# A comparison of Debye temperature and Fermi velocity in crystals of space group P4/mmm that contain cadmium

For this report, 9 crystals of space group P4/mmm that contain cadmium were studied. Their Debye temperature and Fermi velocity, as calculated with PBEsol in VASP 6.6.1, are shown in the table.

| crystal | elastic Debye temperature (K) | mean Fermi velocity (×10⁵ m/s) |
|---|---|---|
| NaCdO2 | 395.67 | 1.92 |
| CdCoO2 | 339.64 | 1.04 |
| Cd2Rh | 278.08 | 7.44 |
| CdPtS2 | 272.83 | 8.84 |
| MnCd2 | 239.39 | 5.11 |
| CdHgS2 | 236.06 | 5.37 |
| CdCu | 231.80 | 13.84 |
| HgCdSe2 | 208.13 | 6.16 |
| MgCd | 180.50 | 12.41 |

CdCu has the highest Fermi velocity in the table (13.84 ×10⁵ m/s), while the lowest Fermi velocity belongs to CdCoO2 (1.04 ×10⁵ m/s). Crystals with a higher Debye temperature mostly have a lower Fermi velocity, although this is a tendency and not a strict rule. An exception is Cd2Rh: its Debye temperature is higher than that of MnCd2 (278.08 K against 239.39 K), yet its Fermi velocity is higher (7.44 ×10⁵ m/s against 5.11 ×10⁵ m/s).